Density of states near the Fermi level and formation energy for crystals of space group C2: calculated values

For 11 crystals of space group C2, we calculated density of states near the Fermi level and formation energy with PBEsol as implemented in VASP, and the results are collected below.

| crystal | DOS within 0.2 eV of the Fermi level (states/eV per atom) | formation energy (eV/atom) |
|---|---|---|
| TaNb2Al2W3 | 0.969 | -0.119 |
| CoCu | 0.910 | 0.148 |
| VZnAs | 0.789 | -0.108 |
| ZrHf5N2 | 0.707 | -1.058 |
| VInAs | 0.614 | -0.015 |
| TiMoSi3Ge | 0.423 | -0.529 |
| InAu4Sb | 0.395 | -0.025 |
| InAu4Sn | 0.308 | -0.105 |
| NbCrP8 | 0.273 | -0.374 |
| InSbTe2Se | 0.179 | -0.137 |
| Cd2Pb2Sb3P | 0.110 | 0.127 |

At one end of the density of states near the Fermi level range we find TaNb2Al2W3 with 0.969 states/eV per atom, and at the other end Cd2Pb2Sb3P with 0.110 states/eV per atom. The formation energy and the density of states near the Fermi level appear to vary independently across this table. A mean density of states near the Fermi level of 0.228 states/eV per atom holds for the 3 crystals that contain antimony, while the rest average 0.624 states/eV per atom. A word of caution: some of these crystals exist only on paper. Calculations of this kind don't show whether all of them can be made.